# How crystals of space group P4/mmm that contain silver differ in elastic constant C33, elastic constant C12, transverse speed of sound and longitudinal speed of sound

Calculations with MACE-MPA-0 in MACE 0.3.16 give the elastic constant C33, elastic constant C12, transverse speed of sound and longitudinal speed of sound of 14 crystals of space group P4/mmm that contain silver, collected in the table below.

```
crystal    C33 (GPa)  C12 (GPa)  transverse speed of sound (km/s)  longitudinal speed of sound (km/s)
LiAgO         319.16       21.8                              2.70                               4.799
Cu5Ag         132.38       67.8                              2.14                               4.404
InNi2Ag       130.75       68.1                              2.11                               4.303
Al3Ag         126.07       73.8                              2.12                               4.973
AgRu3         225.91       80.8                              2.77                               5.066
Ti2ZnAg       158.27       84.0                              2.53                               5.076
AlCuAg2       114.12       88.0                              2.03                               4.221
TiCo2Ag       237.74       89.8                              2.97                               5.643
AgPd2Sn       134.19       96.6                              1.83                               3.823
Nb2AgRu       200.53      104.4                              2.40                               4.776
AlCo2Ag       152.13      109.1                              2.64                               5.142
LaTi2AgO6     310.89      110.4                              3.70                               7.087
TaCo2Ag       279.66      115.7                              2.57                               5.068
InAgPt2       176.70      116.4                              1.83                               3.784
```

By and large, the higher the longitudinal speed of sound, the higher the transverse speed of sound. The tendency has exceptions, among them Ti2ZnAg and LiAgO. Although the longitudinal speed of sound of Ti2ZnAg is higher, at 5.076 km/s against 4.799 km/s, its transverse speed of sound is lower: 2.53 km/s against 2.70 km/s.